The table lists 6 sheets that contain molybdenum with their band gap and effective hole mass. Every value comes from my LDA calculations in SIESTA. The atomic positions and cells were taken from a prior PBE+D3(BJ) relaxation.

```
crystal            form  band gap (eV)  hole mass (mₑ)
WMoSe3S        2 layers            1.1            1.15
W3MoS8         2 layers            1.2            0.87
WMo2Se3S3      2 layers            1.1            1.08
WMoS4          2 layers            1.2            0.90
WMoSeS3        2 layers            1.0            1.07
WMoSe4     single layer            1.6            0.58
```

Of all the crystals here, WMoSe4 has the largest band gap, 1.6 eV, and WMoSeS3 the smallest band gap, 1.0 eV. As far as I can see, band gap tends to drop as effective hole mass rises in this set. I'd point out WMoSe3S and WMoSeS3 as a counterexample. WMoSe3S has an effective hole mass of 1.15 mₑ and WMoSeS3 one of 1.07 mₑ, while their band gaps are 1.1 eV and 1.0 eV, so the band gap of WMoSe3S is larger.